## Calculated substitution energy, change in volume per atom and density of states near the Fermi level of ruthenium-doped crystals

This memo collects calculated substitution energy, change in volume per atom and density of states near the Fermi level for 19 ruthenium-doped crystals. The calculations were run with PBEsol in the unnamed code.

\begin{tabular}{lrrrrr}
\hline
crystal & crystal structure & defect & substitution energy (eV) & change in volume (\%) & DOS within 0.4 eV of the Fermi level (states/eV per atom) \\
\hline
IrO2 & P4\_2/mnm & Ru-doped, cell of 24 atoms & -0.81 & -0.29 & 0.466 \\
Al5FeCu4 & P4/mmm & Ru-doped, cell of 40 atoms & -0.58 & 0.87 & 0.308 \\
ThOs2Si2 & I4/mmm & Ru-doped, cell of 25 atoms & -0.46 & -0.07 & 0.492 \\
Co3PdSi4 & R3 & Ru-doped, cell of 32 atoms & -0.25 & 1.25 & 0.321 \\
Rh & fcc & Ru-doped, cell of 27 atoms & -0.06 & -0.06 & 1.314 \\
Ir3W & P6\_3/mmc & Ru-doped, cell of 24 atoms & -0.03 & -0.21 & 0.519 \\
CoRh & WC type & Ru-doped, cell of 36 atoms & 0.05 & 0.44 & 1.252 \\
OsMo3 & Pm-3n & Ru-doped, cell of 32 atoms & 0.14 & -0.09 & 0.968 \\
ThIr3B2 & P6/mmm & Ru-doped, cell of 36 atoms & 0.24 & -0.23 & 0.403 \\
TaCo2 & cubic Laves & Ru-doped, cell of 24 atoms & 0.34 & 1.57 & 1.390 \\
VIr3 & Cu3Au type & Ru-doped, cell of 32 atoms & 0.36 & -0.13 & 0.658 \\
PaIr3 & P4/mmm & Ru-doped, +2.4\% biaxial strain in the (001) plane, cell of 32 atoms & 0.55 & -0.03 & 0.578 \\
Co3Ni3Pt2 & Pmmm & Ru-doped, cell of 32 atoms & 0.67 & 0.85 & 1.287 \\
FeCo3 & P4/mmm & Ru-doped, cell of 32 atoms & 0.69 & 0.62 & 1.275 \\
Fe3NiPdPt & Amm2 & Ru-doped, cell of 36 atoms & 0.70 & 0.55 & 0.791 \\
CuRh2Si & Heusler & Ru-doped, cell of 32 atoms & 0.72 & 0.02 & 0.547 \\
MoP2 & Cmc2\_1 & Ru-doped, cell of 36 atoms & 0.80 & -0.32 & 0.189 \\
Co3NiSi8 & Cmmm & Ru-doped, cell of 24 atoms & 1.02 & 2.39 & 0.286 \\
TiFeO3 & R-3 & Ru-doped, cell of 40 atoms & 1.42 & 0.33 & 0.342 \\
\hline
\end{tabular}

There is no clear connection between the density of states near the Fermi level and the change in volume per atom of these crystals. Splitting the table by whether the crystals contain rhodium gives 3 crystals with a mean density of states near the Fermi level of 1.038 states/eV per atom, and a mean of 0.642 states/eV per atom for the rest.